Computed values of densities for crystals that contain boron

We start with 16 crystals that contain boron. Their densities were calculated with PBE in the unnamed plane-wave code, and the table shows the results. The mean atomic mass in the table is not a calculated result. It follows directly from the chemical formula.

| crystal | structure | density (g/cm³) | mean atomic mass (u) |
|---|---|---|---|
| Nb2B3C | P6/mmm | 3.9 | 38.38 |
| CsBH3 | cubic perovskite | 4.5 | 29.35 |
| BN | Pnma | 3.0 | 12.41 |
| Al3B2P5 | I-4m2 | 2.5 | 25.74 |
| BP4 | P6/mmm | 2.8 | 26.94 |
| B2C | P-1 | 2.4 | 11.21 |
| MgHfMo4B12 | P-3m1 | 7.3 | 39.80 |
| Al3WB2 | Cm | 6.6 | 47.73 |
| Li2TlB | P4/mmm | 5.3 | 57.27 |
| RuB2N3 | P3m1 | 6.0 | 27.45 |
| MgB | CsCl type | 2.4 | 17.56 |
| Cs2B3 | P-3m1 | 4.6 | 59.65 |
| Ga2BSb3 | P4/mmm | 5.7 | 85.92 |
| B3I2 | P4mm | 4.9 | 57.25 |
| AuB3 | R32 | 9.4 | 57.35 |
| ScBF6 | Pm-3m | 1.8 | 21.22 |

At one end of the range is AuB3, whose density is highest in the table at 9.4 g/cm³, and at the other end is ScBF6, whose density is lowest, at 1.8 g/cm³. A higher mean atomic mass and a higher density tend to go together in these crystals, even if not every crystal fits the pattern. Look at Cs2B3 and MgHfMo4B12 to see that the rule is not strict: Cs2B3 has a higher mean atomic mass (59.65 u against 39.80 u), but a lower density (4.6 g/cm³ against 7.3 g/cm³). Cs2B3 has the heavier atoms, yet it is less dense than MgHfMo4B12. The reason lies in the volume: an atom in Cs2B3 takes up 21.5 Å³, one in MgHfMo4B12 only 9.0 Å³. Since density is mean atomic mass over volume per atom, this difference in volume decides the comparison. In mean atomic mass, B3I2 and AuB3 hardly differ (57.25 u and 57.35 u). In density, on the other hand, they are clearly different (4.9 g/cm³ and 9.4 g/cm³).